## Crystals that contain scandium, calculated heat capacity at 300 K, volume per atom and Grüneisen parameter

For 6 crystals that contain scandium, the heat capacity at 300 K, volume per atom and Grüneisen parameter given below were calculated with PBEsol, using VASP 6.6.1.

```
crystal	structure	isobaric heat capacity at 300 K (J/(K·mol of atoms))	volume per atom (Å³)	Grüneisen parameter at 300 K
ScGaN2	R-3m	20	10.3	2.05
ScCu2Si2	I4/mmm	23	14.3	1.73
ScAu4	I4/m	25	17.2	2.63
ScAl2In	P4/mmm	24	18.5	1.74
Sc4AsP3	Pm-3m	23	18.6	1.46
Sc2AsP	P4/mmm	23	19.0	1.49
```

The largest and smallest values of the volume per atom are those of Sc2AsP (19.0 Å³) and ScGaN2 (10.3 Å³). The volume per atom tends to fall as the Grüneisen parameter rises across the table.

ScAu4 departs from this tendency: its Grüneisen parameter is larger than that of ScGaN2 (2.63 against 2.05), yet its volume per atom is larger (17.2 Å³ against 10.3 Å³). Although their Grüneisen parameter is almost equal, 1.73 for ScCu2Si2 and 1.74 for ScAl2In, the two differ clearly in volume per atom: 14.3 Å³ against 18.5 Å³.